### Calculated electron affinity, ionisation energy and band gap of films with (10-10) faces that contain germanium

For each of 7 films with (10-10) faces that contain germanium, the electron affinity, ionisation energy and band gap were calculated using PBEsol as implemented in VASP 6.6.1, and the results are collected in the following table.

| crystal | crystal structure | film | electron affinity (eV) | ionisation energy (eV) | band gap (eV) |
|---|---|---|---|---|---|
| SiGe2Sn(10-10) | P6_3mc | 3.6 Å, H-capped | 3.650 | 4.80 | 1.152 |
| SiGe(10-10) | wurtzite | 10.1 Å, H-capped | 3.627 | 4.36 | 0.733 |
| Ge(10-10) | P6_3/mmc | 10.4 Å, H-capped | 3.624 | 4.28 | 0.652 |
| SiGe3(10-10) | P6_3mc | 13.7 Å, H-capped | 3.744 | 4.31 | 0.563 |
| GeSn(10-10) | wurtzite | 11.2 Å, H-capped | 3.940 | 4.36 | 0.416 |
| SiGe5C6(10-10) | P31m | 14.3 Å | 4.231 | 4.52 | 0.293 |
| Ge3Sn(10-10) | P-3m1 | 10.8 Å, H-capped | 4.023 | 4.27 | 0.247 |

There is a general tendency for the electron affinity to decrease as the band gap increases. A comparison of SiGe2Sn(10-10) and Ge(10-10) runs against this tendency. SiGe2Sn(10-10) has the larger band gap of the two (1.152 eV against 0.652 eV), while its electron affinity (3.650 eV) is larger than that of Ge(10-10) (3.624 eV). The values of band gap span the interval between 0.247 eV, for Ge3Sn(10-10), and 1.152 eV, for SiGe2Sn(10-10).